The following entries cover 7 films with (11-20) faces. Their mean nearest-neighbour distance, work function and surface energy are calculated values, obtained with PBEsol in VASP 6.6.1.

| crystal | crystal structure | film | mean nearest-neighbour distance (Å) | work function (eV) | surface energy (J/m²) |
|---|---|---|---|---|---|
| Bi4Te3(11-20) | R-3m | 4.4 Å | 2.9288 | 3.9 | 0.4 |
| In3Sb2As(11-20) | P-3m1 | 4.1 Å | 2.7109 | 4.3 | 0.4 |
| Sb(11-20) | R-3m | 19.5 Å | 2.8664 | 4.4 | 0.5 |
| In3Au2Sn(11-20) | R3m | 4.6 Å | 2.8142 | 4.3 | 0.7 |
| VWCN(11-20) | R3m | 7.5 Å | 1.9471 | 4.3 | 2.5 |
| GaAlN2(11-20) | R-3m | 7.3 Å | 1.9797 | 4.7 | 2.7 |
| RhRu(11-20) | R-3m | 8.0 Å | 2.5438 | 4.5 | 3.1 |

Of the crystals listed, Bi4Te3(11-20) has the largest mean nearest-neighbour distance, at 2.9288 Å, and VWCN(11-20) the smallest, at 1.9471 Å. There is a general tendency for the mean nearest-neighbour distance to be smaller in crystals with a higher surface energy. The tendency does not hold for RhRu(11-20) and VWCN(11-20). With a surface energy of 3.1 J/m², RhRu(11-20) exceeds VWCN(11-20) (2.5 J/m²), while its mean nearest-neighbour distance of 2.5438 Å is larger than the 1.9471 Å of VWCN(11-20).